# Computed formation energy, Debye temperature and elastic constant C12 of crystals of four elements

Each row of the table is one of 14 crystals of four elements, and the columns give the formation energy, Debye temperature and elastic constant C12. All values come from calculations with PBEsol, run in the unnamed plane-wave code.

| crystal | formation energy (eV/atom) | elastic Debye temperature (K) | C12 (GPa) |
|---|---|---|---|
| TiTaIrMo (F-43m) | -0.58 | 396 | 146.5 |
| TaWMoP3 (P-6) | -0.77 | 499 | 132.3 |
| In4SbAsP2 (I-42m) | -0.14 | 245 | 44.7 |
| MgAg2SnSe4 (I-42m) | -0.44 | 175 | 47.7 |
| Zr2VCN2 (P3m1) | -1.36 | 731 | 133.1 |
| V2WCN2 (P3m1) | -0.89 | 819 | 213.4 |
| Al3GaInP5 (R3m) | -0.45 | 436 | 52.1 |
| TiAlWMo (P4mm) | -0.20 | 423 | 144.5 |
| Zn2AlAuTe4 (I-42m) | -0.32 | 205 | 43.3 |
| TaNbRu3W (P4mm) | -0.09 | 305 | 155.0 |
| Ba6SiGeO2 (P4/mmm) | -1.31 | 240 | 22.0 |
| Al2InSbP2 (P3m1) | -0.28 | 333 | 43.2 |
| TaNbRuW (F-43m) | -0.11 | 380 | 163.1 |
| Nb2Mo2CN3 (P3m1) | -0.78 | 788 | 207.1 |

- Of all crystals in the table, V2WCN2 has the highest elastic constant C12 (213.4 GPa) and Ba6SiGeO2 the lowest (22.0 GPa).
- As a general tendency, the Debye temperature is higher where the elastic constant C12 is higher.
- TaNbRu3W and Al3GaInP5 go against this tendency. The elastic constant C12 of TaNbRu3W (155.0 GPa) is higher than that of Al3GaInP5 (52.1 GPa), yet its Debye temperature (305 K) is lower than the Debye temperature of Al3GaInP5 (436 K).
- A further exception is TaNbRuW compared with TaWMoP3: TaNbRuW has the higher elastic constant C12 (163.1 GPa against 132.3 GPa), yet its Debye temperature of 380 K is lower than the 499 K found for TaWMoP3.
- For the 3 crystals in the table that contain carbon, the elastic constant C12 averages 184.5 GPa, while the remaining crystals average 90.4 GPa.